**Comparing crystals of space group P1 by Young's modulus, formation energy, density and mean nearest-neighbour distance**

Here are 9 crystals of space group P1 with their Young's modulus, formation energy, density and mean nearest-neighbour distance. Every value comes from a PBEsol calculation run in the unnamed code.

```
crystal       Young's modulus (GPa)  formation energy (eV/atom)  density (g/cm³)  mean nearest-neighbour distance (Å)
MgGa2Te3Se                       41                      -0.511              5.0                                 2.54
Zn2Cd4Te5S                       46                      -0.419              5.7                                 2.59
Ga2CuAgTeSe3                     62                      -0.366              5.8                                 2.45
Hf3TiSe8                         78                      -1.149              7.7                                 2.61
GaIn5As2P4                       84                      -0.223              5.0                                 2.49
Si6GeSn2C3                      119                       0.373              4.1                                 1.93
Si6Ge3Sn2C                      122                       0.186              4.3                                 2.22
Mg4SiGeSn2N8                    188                      -0.673              4.5                                 1.93
Al3GaIn2N6                      235                      -0.824              5.3                                 1.94
```

- Of all the crystals here, Al3GaIn2N6 has the highest Young's modulus (235 GPa) and MgGa2Te3Se the lowest (41 GPa).
- There is a clear tendency here for a larger mean nearest-neighbour distance to come with a lower Young's modulus.
- The trend does not hold for Hf3TiSe8 and MgGa2Te3Se. With 2.61 Å against 2.54 Å, Hf3TiSe8 is the one whose mean nearest-neighbour distance is larger, but its Young's modulus is higher (78 GPa against 41 GPa).
- Si6GeSn2C3 and Al3GaIn2N6 have nearly the same mean nearest-neighbour distance, 1.93 Å and 1.94 Å, but clearly different Young's moduli: 119 GPa against 235 GPa.